The following table lists 10 crystals that contain silicon together with their minimum direct gap and volume per atom, values that were obtained from PBEsol calculations carried out in VASP.

```
crystal        structure  minimum direct gap (eV)  volume per atom (Å³)
GaAuSiSe4            I-4                      1.1                24.184
SiGe                Pnnm                      0.4                21.223
Mg3Si2Ge2SnN8         P1                      1.9                11.862
ZrSi2C3           P6_3mc                      0.6                12.149
NaYSi2O6          P4/mmm                      5.0                 9.042
Si2Bi2O7           Fd-3m                      3.4                10.949
SiO2                Pbca                      5.7                 8.125
ZrHfSiSnO8          Pmmm                      1.6                11.400
HfSi7C8             P3m1                      1.2                10.957
Li2BeSiO4             Pc                      6.2                 8.856
```

On the whole, crystals with a larger minimum direct gap tend to have a smaller volume per atom, although the tendency is not without exceptions. Mg3Si2Ge2SnN8 runs against this tendency: its minimum direct gap of 1.9 eV is larger than that of HfSi7C8 (1.2 eV), yet its volume per atom, 11.862 Å³, is larger than the 10.957 Å³ found for HfSi7C8.